### Table of net spin moments per atom: crystals that contain oxygen

Below are net spin moments per atom for 7 crystals that contain oxygen. The values come from LDA+U calculations run in Quantum ESPRESSO. Before these calculations, all structures had been relaxed with PBE. The mean atomic mass is not a calculated result. It follows from the formula.

| crystal | structure | mean atomic mass (u) | net moment per atom (μB) |
|---|---|---|---|
| Li3Ni2SbO6 | C2/m | 29.7 | 0.333 |
| Rb3KNi2O4 | Amm2 | 47.7 | 0.400 |
| Li3Ni2SbO6 | C2/c | 29.7 | 0.333 |
| MnAs2O6 | P-31m | 33.4 | 0.556 |
| NiAs2O6 | P-31m | 33.8 | 0.222 |
| MnO2 | Pnma | 29.0 | 0.000 |
| VInB2O6 | R-3 | 28.3 | 0.200 |

Crystals with a higher mean atomic mass mostly have a larger net spin moment per atom as well. Against the trend, NiAs2O6 has a higher mean atomic mass than Li3Ni2SbO6 (C2/m), 33.8 u against 29.7 u, and a net spin moment per atom that is smaller, 0.222 μB against 0.333 μB. MnAs2O6 has the largest net spin moment per atom in the table, 0.556 μB. MnO2 has the smallest, 0.000 μB. With mean atomic mass values of 33.4 u and 33.8 u, MnAs2O6 and NiAs2O6 are almost alike. In net spin moment per atom they are not: 0.556 μB against 0.222 μB.